Here you will find 9 crystals of two elements together with their elastic constant C12, elastic constant C44 and Debye temperature. Every value comes from a PET-OMAD-S+D3(BJ) calculation run in UPET.

```
crystal             C12 (GPa)  C44 (GPa)  elastic Debye temperature (K)
BaCl2 (fluorite)         26.9       5.68                            157
CaCl2 (fluorite)         19.2       7.31                            284
GaSb (zinc blende)       42.0      35.56                            234
BP (zinc blende)         94.6     161.45                            975
AlP (zinc blende)        68.9      56.46                            515
GaP (zinc blende)        64.0      60.09                            402
CuBr (zinc blende)       58.3      14.33                            152
BN (zinc blende)        199.0     412.15                           1786
InP (zinc blende)        58.1      42.89                            289
```

Looking at elastic constant C12 and elastic constant C44 side by side, most crystals with a higher elastic constant C12 also show a higher elastic constant C44. The trend does not hold for BaCl2 and CaCl2. BaCl2 has a higher elastic constant C12 than CaCl2 (26.9 GPa and 19.2 GPa). Its elastic constant C44 of 5.68 GPa is still lower than the 7.31 GPa of CaCl2.